**The formation energy, lattice parameter a and density of crystals of space group P3m1 that contain nitrogen**

Using GPAW at the LDA level, we calculated the formation energy, lattice parameter a and density of 11 crystals of space group P3m1 that contain nitrogen. The table summarizes the results.

| crystal | formation energy (eV/atom) | a (Å) | density (g/cm³) |
|---|---|---|---|
| In2PN | -0.0157 | 3.7727 | 5.9 |
| YGaN2 | -1.0866 | 3.4970 | 5.4 |
| Ga2PN | -0.2746 | 3.4969 | 4.9 |
| AlIn5PN5 | -0.2740 | 3.4961 | 6.3 |
| AlGaPN | -0.4892 | 3.4819 | 3.9 |
| GaIn5N6 | -0.2380 | 3.4419 | 7.0 |
| Al2PN | -0.8065 | 3.4334 | 2.8 |
| MgGeN2 | -0.6417 | 3.1818 | 4.4 |
| B2SbN | 0.6270 | 3.1441 | 5.7 |
| AlBPN | -0.9125 | 3.1338 | 3.1 |
| B2PN | -0.4195 | 2.8547 | 3.2 |

Crystals with a higher formation energy tend to have a higher density as well. The trend does not hold for B2PN and YGaN2. Although the formation energy of B2PN is higher (-0.4195 eV/atom versus -1.0866 eV/atom), its density, 3.2 g/cm³, is lower than that of YGaN2, 5.4 g/cm³. At the extremes of formation energy lie B2SbN, with 0.6270 eV/atom, and YGaN2, with -1.0866 eV/atom.